The table below lists the outward shift of the neighbours, maximum shift of a host atom and defect formation energy I have calculated so far for 13 point defects in crystals that contain germanium, using SevenNet-l3i5 in SevenNet.

```
crystal    crystal structure                                             defect  mean outward shift of neighbours (Å)  max. shift of a host atom (Å)  defect formation energy (eV)
Si2GeN4                   Pm  Si-on-Ge antisite (site 2 of 2), cell of 28 atoms                                −0.076                           0.08                          −2.5
SiGe4SnN8               C2/m  Si-on-Ge antisite (6-fold site), cell of 28 atoms                                −0.071                           0.08                          −2.1
SiGe2Sn                  R3m  Ge-on-Sn antisite (site 2 of 2), cell of 32 atoms                                −0.137                           0.17                          −0.1
GeSb2Te4                R-3m                Ge-on-Sb antisite, cell of 28 atoms                                −0.101                           0.14                           0.1
SiGe2Pb               Pmn2_1                       Pb vacancy, cell of 31 atoms                                −0.515                           0.75                           0.8
Ge                  P6_3/mmc                       Ge vacancy, cell of 35 atoms                                −0.403                           0.41                           1.5
Si3Ge5                    Cm         Si vacancy (site 1 of 6), cell of 31 atoms                                −0.310                           0.50                           1.6
Si4Ge7Sn3              I-4m2         Ge vacancy (site 1 of 4), cell of 27 atoms                                −0.084                           1.35                           2.4
Si11Ge                 P-4m2         Si vacancy (site 3 of 6), cell of 47 atoms                                −0.252                           0.26                           2.4
Ge2SiN4                   Cc          N vacancy (site 2 of 4), cell of 27 atoms                                −0.141                           0.26                           2.5
ZrSi4GeN8                I-4         N vacancy (next to 2 Si), cell of 27 atoms                                −0.085                           0.33                           3.6
SiGeSn2O8               Cmm2          O vacancy (site 1 of 4), cell of 23 atoms                                −0.185                           0.66                           4.0
Zr3Ge3N8                  R3                       Ge vacancy, cell of 27 atoms                                 0.230                           1.02                           4.2
```

Among these results, the Si-on-Ge antisite in Si2GeN4 has the lowest defect formation energy (−2.5 eV) and the Ge vacancy in Zr3Ge3N8 the highest defect formation energy (4.2 eV). On the whole, a higher defect formation energy is mostly found in the crystals whose maximum shift of a host atom is larger. I note an exception in the Pb vacancy in SiGe2Pb compared with the N vacancy in Ge2SiN4: its maximum shift of a host atom is larger (0.75 Å versus 0.26 Å), while its defect formation energy is lower (0.8 eV versus 2.5 eV).

The defect energies are for atoms exchanged with the pure elements, and all defects are neutral.